The table lists 18 point defects in crystals that contain mercury. For each, it gives the change in volume per atom, maximum gap near the Fermi level and distance to the site's neighbours. The values were calculated with PBEsol in the unnamed code.

| crystal | crystal structure | defect | change in volume (%) | max. gap near the Fermi level (eV) | mean distance to neighbours (Å) |
|---|---|---|---|---|---|
| ZnCd5Hg2Se8 | Cm | 12.5% I | 5.3 | 0.26 | 3.0392 |
| ZnCdHgTe3 | P3m1 | Bi-doped, −2.4% biaxial strain in the (0001) plane, cell of 24 atoms | 3.4 | 0.29 | 3.0121 |
| HgTe | P3_221 | I-doped, +2.25% biaxial strain in the (0001) plane, cell of 24 atoms | 1.6 | 0.27 | 2.9671 |
| Mg2Zn2HgSe5 | I-4m2 | I-doped, cell of 50 atoms | 2.0 | 0.78 | 2.9189 |
| Cu2HgSiTe4 | I-42m | Sb-doped, cell of 40 atoms | 2.1 | 0.27 | 2.8490 |
| ZnCdHgS3 | Cm | Cl-doped, cell of 36 atoms | 1.7 | 0.61 | 2.7592 |
| ZnHgS2 | P6_3mc | Cl-doped, cell of 32 atoms | 2.7 | 0.30 | 2.7512 |
| AlCuHg2S4 | I-4 | Bi-doped, cell of 40 atoms | 1.5 | 0.56 | 2.7470 |
| MgHgTe2 | I-42d | 10% Ag | -0.6 | 0.65 | 2.7271 |
| MgZn2Hg2Te5 | I-4m2 | Au-doped, cell of 50 atoms | -0.7 | 0.26 | 2.7080 |
| BeCdHgSe3 | P3m1 | Li-doped, cell of 24 atoms | 2.8 | 0.31 | 2.5731 |
| Cd5HgS6 | P3m1 | As-doped, cell of 36 atoms | 0.6 | 0.45 | 2.5729 |
| Cd5HgSeS5 | P31m | 20% As | 1.7 | 0.31 | 2.5728 |
| Zn3HgS4 | Pm | Sb-doped, +2% biaxial strain in the (010) plane, cell of 32 atoms | 0.8 | 0.72 | 2.5715 |
| MgHgS2 | Cm | Cd-doped, cell of 32 atoms | 0.6 | 0.96 | 2.5173 |
| Cd5HgSe5S | R3 | Li-doped, cell of 24 atoms | -1.9 | 0.55 | 2.5063 |
| MgCdHg3S5 | Imm2 | 16.7% Ag | -1.4 | 0.32 | 2.4764 |
| Zn2CdHgS4 | P3m1 | Cu-doped, cell of 32 atoms | -1.1 | 0.68 | 2.3016 |

The change in volume per atom ranged from -1.9 % for Li-doped Cd5HgSe5S to 5.3 % for ZnCd5Hg2Se8 with 12.5% I. Change in volume per atom and distance to the site's neighbours tended to rise together. A larger change in volume per atom usually came with a larger distance to the site's neighbours. Compare Li-doped BeCdHgSe3 with I-doped HgTe. The change in volume per atom of Li-doped BeCdHgSe3 was 2.8 %, that of I-doped HgTe was 1.6 %. The distance to the site's neighbours came to 2.5731 Å and 2.9671 Å. So the distance to the site's neighbours of Li-doped BeCdHgSe3 was smaller, against the tendency. Among the crystals that contain magnesium, 5 in all, the change in volume per atom averaged 0.0 %. The remaining crystals averaged 1.6 %.